**Density, transverse speed of sound, Poisson's ratio and shear modulus computed for a set of crystals of three elements**

For 8 crystals of three elements, the density, transverse speed of sound, Poisson's ratio and shear modulus were calculated with PBEsol in the unnamed plane-wave code and are given in the table.

```
crystal           density (g/cm³)  transverse speed of sound (km/s)  Poisson's ratio  shear modulus (GPa)
ZrVMo2 (P2/m)                 8.7                             2.422           0.3781                50.96
Hg5Te2Se3 (R3m)               8.0                             1.310           0.3665                13.71
Ru3WO8 (Immm)                 8.0                             3.380           0.3492                91.97
Ti3TaGe2 (I4mm)               8.2                             2.802           0.3192                64.66
In3Ru2Pb (Pmna)               9.8                             2.339           0.2847                53.50
Sc2AlRu (P4/mmm)              5.3                             3.426           0.2777                61.70
Al3AsP2 (Imm2)                2.8                             3.918           0.2738                43.61
AlIn2N3 (Immm)                7.4                             4.020           0.2500               118.99
```

The density ranges from 2.8 g/cm³ for Al3AsP2 to 9.8 g/cm³ for In3Ru2Pb. Crystals with a higher transverse speed of sound tend to have a lower density. Compared with Hg5Te2Se3, ZrVMo2 goes against the tendency. Its transverse speed of sound is higher (2.422 km/s against 1.310 km/s), but its density is higher (8.7 g/cm³ against 8.0 g/cm³). The 3 crystals that contain aluminium have a mean density of 5.2 g/cm³. The others have a mean density of 8.5 g/cm³.